# Density of states near the Fermi level, density and mean nearest-neighbour distance of crystals of space group P4/nmm

These are calculated values, not measured ones: density of states near the Fermi level, density and mean nearest-neighbour distance for 17 crystals of space group P4/nmm, computed with PBEsol using GPAW. The mean atomic mass column needs no calculation, since it is fixed by the formula.

```
crystal	mean atomic mass (u)	DOS within 0.2 eV of the Fermi level (states/eV per atom)	density (g/cm³)	mean nearest-neighbour distance (Å)
NiIrGe	107.8	0.89	13.718	2.3911
NiPtAs	109.6	0.73	12.951	2.4083
TiTa2N	105.9	0.61	12.691	2.2138
ZrWN	96.4	0.87	11.310	2.1867
TiTa	114.4	1.80	11.078	2.7994
MnCdBi2	146.3	0.66	10.279	2.9881
CoCu	61.2	0.91	9.281	2.4416
InBi	161.9	0.28	9.224	3.1029
VNiPd	72.0	1.02	8.962	2.4578
FeCo	57.4	0.80	8.727	2.4274
MnFe	55.4	1.31	8.488	2.3935
AlAg	67.4	0.25	6.881	2.7150
YFeAsO	58.9	0.47	6.571	2.2597
LiZnSb	64.7	0.07	5.345	2.7662
TiAl	37.4	0.94	3.862	2.7536
Mg2Ge	40.4	0.29	3.312	2.7092
LiTi	27.4	0.88	2.541	2.7653
```

LiZnSb sits at the low end with a density of states near the Fermi level of 0.07 states/eV per atom, and TiTa at the high end with 1.80 states/eV per atom. I could not find a consistent link between the density and the density of states near the Fermi level in these data. For the 4 crystals that contain titanium, the mean density of states near the Fermi level comes to 1.06 states/eV per atom, compared with 0.66 states/eV per atom for all other entries.